The following table summarizes the net spin moment per atom and volume per atom of 18 crystals that contain iridium, as calculated with VASP 6.6.1 at the PBE level. The mean atomic mass is included for reference and is derived from the chemical formula rather than from the calculations.

\begin{tabular}{lrrr}
\hline
crystal & net moment per atom (μB) & volume per atom (Å³) & mean atomic mass (u) \\
\hline
CoIrW5Mo (Pmm2) & 0.163 & 15.35 & 158.29 \\
CoNi2Ir3Si3 (P3m1) & 0.315 & 14.50 & 93.03 \\
CoIrRu (Imm2) & 0.267 & 13.02 & 117.41 \\
Mn5Pd11Ir4B (P4/mmm) & 0.926 & 14.60 & 105.95 \\
Nd2Ir2O7 (Fd-3m) & 0.545 & 12.83 & 71.36 \\
CrIr3 (Cu3Au type) & 0.295 & 13.94 & 157.16 \\
Co2NiIrAs2 (P-62m) & 0.158 & 13.17 & 86.44 \\
Al6CoIr5 (Cmmm) & 0.052 & 13.43 & 98.49 \\
LaNiIrAs2 (P3\_221) & 0.000 & 19.98 & 107.93 \\
Mg2NiIr5B2 (P4/mbm) & 0.064 & 12.88 & 109.00 \\
TiIrRu2O8 (Pmmm) & 0.010 & 10.78 & 47.52 \\
TiCrIr2B2 (P-62m) & 0.162 & 11.30 & 84.32 \\
FePdIr6 (P4/mmm) & 0.306 & 14.28 & 164.45 \\
Co2Ir (CdI2 type) & 1.197 & 12.44 & 103.36 \\
AlCo2Ir (P4/mmm) & 0.664 & 12.27 & 84.27 \\
Zn6NiIr5B3 (Cmcm) & 0.000 & 12.73 & 96.30 \\
MnCrIr2B2 (Amm2) & 0.326 & 10.96 & 85.50 \\
Co2Ir2C (P4/mmm) & 0.860 & 11.92 & 102.86 \\
\hline
\end{tabular}

Within this set, the volume per atom and the net spin moment per atom appear to be unrelated. For Nd2Ir2O7 and Zn6NiIr5B3, the volume per atom is practically identical, at 12.83 Å³ and 12.73 Å³, whereas the net spin moment per atom differs markedly, at 0.545 μB and 0.000 μB. The 5 crystals that contain nickel have a mean net spin moment per atom of 0.107 μB, compared with 0.444 μB for the others.